This table covers 13 point defects in crystals that contain gallium. It shows the density of states near the Fermi level, change in volume per atom and distance to the site's neighbours of each. The values were computed with r2SCAN, using VASP 6.6.1.

```json
[
  {"crystal": "MnGaCo2", "crystal structure": "Heusler", "defect": "Cr-doped, cell of 32 atoms", "DOS within 0.4 eV of the Fermi level (states/eV per atom)": 0.81, "change in volume (%)": 0.01, "mean distance to neighbours (Å)": 2.4447},
  {"crystal": "GaMo3", "crystal structure": "Pm-3n", "defect": "12.5% Zn", "DOS within 0.4 eV of the Fermi level (states/eV per atom)": 0.41, "change in volume (%)": 0.05, "mean distance to neighbours (Å)": 2.7590},
  {"crystal": "GaInTe2", "crystal structure": "R-3m", "defect": "Ge-doped, cell of 28 atoms", "DOS within 0.4 eV of the Fermi level (states/eV per atom)": 0.40, "change in volume (%)": 0.41, "mean distance to neighbours (Å)": 2.9952},
  {"crystal": "GaInSe2", "crystal structure": "P4/mmm", "defect": "I-doped, cell of 32 atoms", "DOS within 0.4 eV of the Fermi level (states/eV per atom)": 0.39, "change in volume (%)": 3.04, "mean distance to neighbours (Å)": 3.0352},
  {"crystal": "Hf2GaSb3", "crystal structure": "P-4m2", "defect": "Ge-doped, cell of 24 atoms", "DOS within 0.4 eV of the Fermi level (states/eV per atom)": 0.34, "change in volume (%)": 0.09, "mean distance to neighbours (Å)": 2.8741},
  {"crystal": "Ga3Pd7", "crystal structure": "C2/m", "defect": "7.14% In", "DOS within 0.4 eV of the Fermi level (states/eV per atom)": 0.31, "change in volume (%)": 1.81, "mean distance to neighbours (Å)": 2.8581},
  {"crystal": "LiGa2Ni", "crystal structure": "Heusler", "defect": "Cu-doped, cell of 32 atoms", "DOS within 0.4 eV of the Fermi level (states/eV per atom)": 0.24, "change in volume (%)": 0.96, "mean distance to neighbours (Å)": 2.5854},
  {"crystal": "SrAl2GaAs", "crystal structure": "P3m1", "defect": "Si-doped, cell of 30 atoms", "DOS within 0.4 eV of the Fermi level (states/eV per atom)": 0.21, "change in volume (%)": -0.57, "mean distance to neighbours (Å)": 2.5029},
  {"crystal": "GaBSb2", "crystal structure": "R3m", "defect": "25% Ge", "DOS within 0.4 eV of the Fermi level (states/eV per atom)": 0.17, "change in volume (%)": -6.95, "mean distance to neighbours (Å)": 2.3547},
  {"crystal": "AlGa2Sb2P", "crystal structure": "P3m1", "defect": "Se-doped, cell of 24 atoms", "DOS within 0.4 eV of the Fermi level (states/eV per atom)": 0.17, "change in volume (%)": -0.61, "mean distance to neighbours (Å)": 2.5953},
  {"crystal": "AlGaPN", "crystal structure": "Pmm2", "defect": "25% O", "DOS within 0.4 eV of the Fermi level (states/eV per atom)": 0.11, "change in volume (%)": -4.56, "mean distance to neighbours (Å)": 2.2301},
  {"crystal": "Ga6PN5", "crystal structure": "P3m1", "defect": "6.67% O", "DOS within 0.4 eV of the Fermi level (states/eV per atom)": 0.08, "change in volume (%)": 1.22, "mean distance to neighbours (Å)": 2.0680},
  {"crystal": "Al3Ga3PN5", "crystal structure": "P3m1", "defect": "Zn-doped, cell of 36 atoms", "DOS within 0.4 eV of the Fermi level (states/eV per atom)": 0.03, "change in volume (%)": 0.42, "mean distance to neighbours (Å)": 2.0808}
]
```

The density of states near the Fermi level mostly grows with the distance to the site's neighbours. A few crystals may break this pattern. Ga3Pd7 with 7.14% In and Cr-doped MnGaCo2 go against this tendency. Ga3Pd7 with 7.14% In has the larger distance to the site's neighbours, 2.8581 Å against 2.4447 Å. Yet its density of states near the Fermi level is lower, 0.31 states/eV per atom against 0.81 states/eV per atom.